This table collects calculated values of Grüneisen parameter and basal-plane product of resistivity and mean free path for 8 crystals that contain aluminium. The calculations used PBEsol as implemented in Quantum ESPRESSO.

| crystal | Grüneisen parameter at 300 K | basal-plane product of resistivity and mean free path (×10⁻¹⁶ Ω m²) |
|---|---|---|
| CaAl2Si2 (P-3m1) | 1.18 | 44.18 |
| YAl2Si2 (P-3m1) | 1.30 | 12.18 |
| BaAl4 (I4/mmm) | 1.41 | 19.40 |
| AlNi (R-3m) | 1.86 | 11.25 |
| Al2NiRh (P4/mmm) | 2.00 | 11.59 |
| AlCu (WC type) | 2.09 | 13.19 |
| AlAg (R-3m) | 2.26 | 7.43 |
| AlAg (P4/mmm) | 2.61 | 7.91 |

- At 2.61, the Grüneisen parameter of AlAg (P4/mmm) is the largest in the table. At the other end stands CaAl2Si2, with 1.18.
- The Grüneisen parameter mostly falls as the basal-plane product of resistivity and mean free path rises.
- AlCu and AlNi form an exception. The basal-plane product of resistivity and mean free path of AlCu (13.19 ×10⁻¹⁶ Ω m²) is larger than that of AlNi (11.25 ×10⁻¹⁶ Ω m²). Even so, the Grüneisen parameter of AlCu (2.09) is larger than that of AlNi (1.86).